# Films that contain sulfur: band gap and electron affinity

The table below lists the band gap and electron affinity of 18 films that contain sulfur. All values were calculated with PBE in VASP. Keep in mind that the structures were first relaxed with PBEsol, and only then were the values calculated with another method.

| crystal | crystal structure | film | band gap (eV) | electron affinity (eV) |
|---|---|---|---|---|
| Mg5Se2S3(010) | Cm | 8.2 Å | 3.03 | 3.256 |
| HfSO(001) | P2_13 | 5.6 Å | 2.64 | 3.047 |
| CuAgS(100) | Cmcm | 3.9 Å | 2.36 | 2.962 |
| Zn2TeS(11-20) | P3m1 | 8.1 Å | 2.04 | 3.409 |
| SrMgS2(001) | – | 10 Å, Sr at the surface | 1.95 | 2.519 |
| Al2CS(11-20) | P3m1 | 3.4 Å | 1.85 | 3.415 |
| AgGaS2(110) | I-42d | 6.0 Å | 1.79 | 4.212 |
| ZnSiS3(010) | Cc | 22.2 Å | 1.75 | 4.233 |
| Cd2TeS(11-20) | P3m1 | 8.7 Å | 1.61 | 3.932 |
| GaInS3(11-20) | R3c | 12.7 Å | 1.47 | 5.135 |
| Cd5TeSeS3(11-20) | R3m | 8.5 Å | 1.45 | 4.171 |
| PbS(001) | rock salt | 17.7 Å | 1.00 | 3.338 |
| GaCuSeS(010) | Cc | 15.4 Å | 0.95 | 4.190 |
| ZrHfS4(010) | P2_1/m | 5.6 Å | 0.75 | 4.245 |
| Ba3Pb2S5(110) | – | 11 Å, Pb at the surface | 0.63 | 4.555 |
| PdSeS(010) | P2_1/c | 5.8 Å | 0.54 | 4.618 |
| NaBiS2(11-20) | R-3m | 6.0 Å | 0.52 | 3.943 |
| PbS2(100) | I4/mcm | 12.1 Å | 0.40 | 4.279 |

Of all the crystals in the table, GaInS3(11-20) has the largest electron affinity, 5.135 eV, and SrMgS2(001) has the smallest, 2.519 eV. There is a tendency here: a larger band gap usually goes along with a smaller electron affinity.

GaInS3(11-20) and NaBiS2(11-20) go against this. With 1.47 eV, GaInS3(11-20) has the larger band gap (for NaBiS2(11-20) it is 0.52 eV), but the electron affinity of GaInS3(11-20), 5.135 eV, is larger than that of NaBiS2(11-20), 3.943 eV. Averaged over the 3 crystals that contain gallium, the electron affinity is 4.512 eV. Over all the others, it is 3.728 eV.